All Drude plasma energy, volume per atom and product of resistivity and mean free path values for the 12 elemental crystals below were calculated in VASP at the LAK level.

| crystal | structure | Drude plasma energy (eV) | volume per atom (Å³) | resistivity × mean free path (×10⁻¹⁶ Ω m²) |
|---|---|---|---|---|
| K | bcc | 4.38 | 73.42 | 22.210 |
| Li | fcc | 7.02 | 20.94 | 9.589 |
| Sn | I4_1/amd | 8.62 | 30.01 | 9.132 |
| Cr | bcc | 6.56 | 11.73 | 6.950 |
| Mo | bcc | 8.11 | 16.33 | 6.878 |
| Si | I4_1/amd | 10.63 | 14.94 | 6.641 |
| Al | fcc | 12.33 | 15.82 | 5.467 |
| Re | fcc | 9.28 | 15.02 | 4.949 |
| Ru | hcp | 8.63 | 14.06 | 4.751 |
| Ir | hcp | 9.21 | 14.71 | 3.944 |
| Ir | fcc | 10.47 | 14.62 | 3.838 |
| Ru | fcc | 10.37 | 14.14 | 3.597 |

- Among the entries, K has the largest volume per atom at 73.42 Å³, while Cr has the smallest, at 11.73 Å³.
- The volume per atom and the product of resistivity and mean free path tend to rise together: where the volume per atom is larger, the product of resistivity and mean free path is mostly larger too.
- This is not without exceptions. Re, whose volume per atom of 15.02 Å³ is larger than that of Cr (11.73 Å³), has a product of resistivity and mean free path of 4.949 ×10⁻¹⁶ Ω m², which is smaller than the 6.950 ×10⁻¹⁶ Ω m² of Cr.
- The comparison of Ir (fcc) with Ru (hcp) yields an exception too, because the volume per atom of Ir (fcc) is larger (14.62 Å³ against 14.06 Å³) and yet its product of resistivity and mean free path is smaller, 3.838 ×10⁻¹⁶ Ω m² as opposed to 4.751 ×10⁻¹⁶ Ω m² for Ru (hcp).